This memo covers 10 point defects in crystals that contain oxygen. Their maximum atomic spin moment and change in volume per atom come from WC calculations run in SIESTA and are given in the table that follows.

```
crystal   crystal structure                                                               defect  max. spin moment of an atom (μB)  change in volume (%)
Ca2WMoO8                 C2                                                              12.5% N                             0.627                  2.54
SiO2                     C2                                           Ga-doped, cell of 24 atoms                             0.279                 −1.22
MgZnO2                 R-3m  N-doped, +2.4% biaxial strain in the (0001) plane, cell of 28 atoms                             0.564                 −0.18
LaYNb2O8                 C2                                           Ti-doped, cell of 24 atoms                             0.146                 −0.85
SrNi4O8                R-3m                                                               25% Co                             0.240                 −2.83
HfTi3O8                Cmmm                                            V-doped, cell of 24 atoms                             0.849                 −0.76
Ta3VO10                  Pm                                                                10% N                             0.884                  0.97
LuYTa2O8                 P2                                           Ti-doped, cell of 24 atoms                             0.121                 −1.10
NaH3SO5                  Cc                                                                 5% N                             0.827                  0.67
LiLaSO               P4/nmm                                                             12.5% Hf                             0.494                 −2.08
```

Of the crystals listed, Ta3VO10 with 10% N has the largest maximum atomic spin moment (0.884 μB) and Ti-doped LuYTa2O8 has the smallest maximum atomic spin moment (0.121 μB). Sorting by maximum atomic spin moment and by change in volume per atom gives broadly similar orders, since crystals with a larger maximum atomic spin moment tend to have a larger change in volume per atom. LiLaSO with 12.5% Hf and Ti-doped LaYNb2O8 go against this tendency. The maximum atomic spin moment of LiLaSO with 12.5% Hf (0.494 μB) is larger than that of Ti-doped LaYNb2O8 (0.146 μB), yet its change in volume per atom (−2.08 %) is smaller than the change in volume per atom of Ti-doped LaYNb2O8 (−0.85 %). SrNi4O8 with 25% Co and Ti-doped LuYTa2O8 form a further exception. SrNi4O8 with 25% Co has 0.240 μB for its maximum atomic spin moment and Ti-doped LuYTa2O8 has 0.121 μB, so the maximum atomic spin moment of SrNi4O8 with 25% Co is larger. Even so, SrNi4O8 with 25% Co has a change in volume per atom of −2.83 %, which is smaller than the −1.10 % of Ti-doped LuYTa2O8.